### Maximum atomic spin moment, gap between filled and empty levels, defect formation energy and maximum shift of a host atom computed for a set of point defects in crystals that contain oxygen

The values of maximum atomic spin moment, gap between filled and empty levels, defect formation energy and maximum shift of a host atom shown here for 7 point defects in crystals that contain oxygen were obtained from calculations with r2SCAN+D3(BJ), run in VASP 6.6.1.

```
crystal   crystal structure                                     defect  max. spin moment of an atom (μB)  gap between filled and empty levels (eV)  defect formation energy (eV)  max. shift of a host atom (Å)
BiClO                P4/nmm               Cl vacancy, cell of 23 atoms                               0.1                                       0.0                          3.82                          0.075
ZrO2              CdI2 type          Li interstitial, cell of 28 atoms                               0.1                                       0.0                         -1.06                          0.368
CdH2O2                P-3m1               Cd vacancy, cell of 29 atoms                               0.3                                       0.0                          6.26                          0.594
ZnCdH4O4               P2/m  H vacancy (site 2 of 2), cell of 29 atoms                               0.4                                       0.1                          2.65                          0.827
AgNO2                  Imm2                N vacancy, cell of 31 atoms                               0.4                                       0.6                          1.25                          0.920
Mg2H2O3               P-3m1                H vacancy, cell of 27 atoms                               0.6                                       0.7                          2.79                          0.297
As3H5O10                P-1  H vacancy (site 1 of 3), cell of 35 atoms                               0.7                                       1.0                          3.21                          0.308
```

In most pairs of crystals, the one with the larger maximum atomic spin moment also has the larger gap between filled and empty levels. Among the 4 crystals that contain hydrogen, the maximum atomic spin moment averages 0.5 μB. For the remaining crystals, the average is 0.2 μB.